Calculations with rVV10 in VASP 6.6.1 gave the effective electron mass, band gap and effective hole mass listed here for 6 crystals that contain oxygen. Before these calculations, the crystal structures were relaxed with PBE. The mean atomic mass was not a calculated result but followed from the formula.

```
crystal    structure  mean atomic mass (u)  electron mass (mₑ)  band gap (eV)  hole mass (mₑ)
SiGe3O8         P2/m                  31.2               0.265           1.80           1.350
ZrCdB2O6         R-3                  32.1               0.638           3.69           1.237
SiGe2SnO8         Pm                  35.0               0.232           1.37           1.419
SiGeSn2O8       P2/m                  38.8               0.209           1.10           1.446
SiSn3O8         P2/m                  42.7               0.202           1.06           1.642
Sr4Sb2O       I4/mmm                  87.1               0.215           0.94           0.263
```

At the top of the range in effective hole mass stood SiSn3O8 with 1.642 mₑ, and at the bottom Sr4Sb2O with 0.263 mₑ. Where the effective hole mass was larger, the effective electron mass was usually smaller. A counterexample was SiGe3O8 compared with Sr4Sb2O. Its effective hole mass of 1.350 mₑ exceeded the 0.263 mₑ of Sr4Sb2O, but its effective electron mass of 0.265 mₑ was larger than the 0.215 mₑ of Sr4Sb2O. The mean effective hole mass was 1.502 mₑ for the 3 crystals that contain tin, against 0.950 mₑ for the rest.